Survey of crystals that contain antimony: density and mean nearest-neighbour distance

This table gives calculated density and mean nearest-neighbour distance for 13 crystals that contain antimony. The method is PBE, and the program is Quantum ESPRESSO 7.5. Mean atomic masses are given by the formula of each crystal and are not results of the calculations. These results say nothing about whether each crystal can be made, and some of the crystals exist only on paper.

\begin{tabular}{lrrrr}
\hline
crystal & structure & mean atomic mass (u) & density (g/cm³) & mean nearest-neighbour distance (Å) \\
\hline
Hf3W3BiSb & R3 & 177.2 & 15.2 & 2.74 \\
HfRhSb & half-Heusler & 134.4 & 10.2 & 2.77 \\
Pb2Sb2O7 & Fd-3m & 70.0 & 7.9 & 2.14 \\
Hf2AgSbO6 & R3 & 68.3 & 7.1 & 2.06 \\
YScSb4 & Amm2 & 103.5 & 6.6 & 3.12 \\
In2BiSb & R3m & 140.1 & 6.1 & 2.90 \\
Sc5FeSb3 & P6\_3/mcm & 71.8 & 5.6 & 2.81 \\
Sr2NbSbO6 & P4/mmm & 48.6 & 5.5 & 2.22 \\
In2B2SbN3 & Cm & 51.9 & 5.2 & 1.74 \\
AlGa2InSbAs3 & R3m & 78.5 & 4.9 & 2.55 \\
Al2Ga2InSb5 & R3m & 91.7 & 4.9 & 2.71 \\
Al2GaSbP2 & P3m1 & 51.2 & 3.6 & 2.43 \\
Al4SbAs2P & Pmm2 & 51.3 & 3.5 & 2.46 \\
\hline
\end{tabular}

YScSb4 has the largest mean nearest-neighbour distance in the table, 3.12 Å, and In2B2SbN3 has the smallest, at 1.74 Å. As a rule, though not without exceptions, a higher mean atomic mass goes with a larger mean nearest-neighbour distance in this table. Compare Hf3W3BiSb with YScSb4: a higher mean atomic mass for Hf3W3BiSb (177.2 u against 103.5 u) comes with a smaller mean nearest-neighbour distance (2.74 Å against 3.12 Å). In2B2SbN3 and Al4SbAs2P have nearly the same mean atomic mass, 51.9 u and 51.3 u, but clearly different mean nearest-neighbour distances: 1.74 Å and 2.46 Å.